## Values of mean nearest-neighbour distance and density across crystals that contain aluminium

For this entry we calculated the mean nearest-neighbour distance and density of 9 crystals that contain aluminium, using PBEsol as implemented in VASP 6.6.1. We list the mean atomic mass for reference only, since it comes from the formula and not from the calculations.

```
crystal               mean nearest-neighbour distance (Å)  density (g/cm³)  mean atomic mass (u)
Al12NiAgRh2 (I4/mmm)                               2.6663             4.82                  43.5
Al3InP2O10 (P1)                                    1.6755             4.20                  26.1
ScAl8Co4 (I4/mmm)                                  2.5059             4.68                  38.2
YAlAg2H8 (I-4)                                     1.7992             4.78                  28.3
AlBN2 (P4/mmm)                                     1.9068             3.91                  16.5
Al2Ga4As3N3 (P3m1)                                 2.1250             5.06                  50.0
LiAlSe2 (Pna2_1)                                   2.4230             3.46                  48.0
Al2NiOs (P4/mmm)                                   2.5448             9.92                  75.7
Al5Co2 (P6_3/mmc)                                  2.3654             4.45                  36.1
```

No crystal in the table has a mean nearest-neighbour distance above that of Al12NiAgRh2 (2.6663 Å) or below that of Al3InP2O10 (1.6755 Å). There is a rough trend in the table: a higher mean atomic mass mostly comes with a larger mean nearest-neighbour distance. Take Al2Ga4As3N3 (mean atomic mass 50.0 u, mean nearest-neighbour distance 2.1250 Å) and ScAl8Co4 (mean atomic mass 38.2 u, mean nearest-neighbour distance 2.5059 Å). The first has the higher mean atomic mass, but its mean nearest-neighbour distance is smaller, which goes against the trend.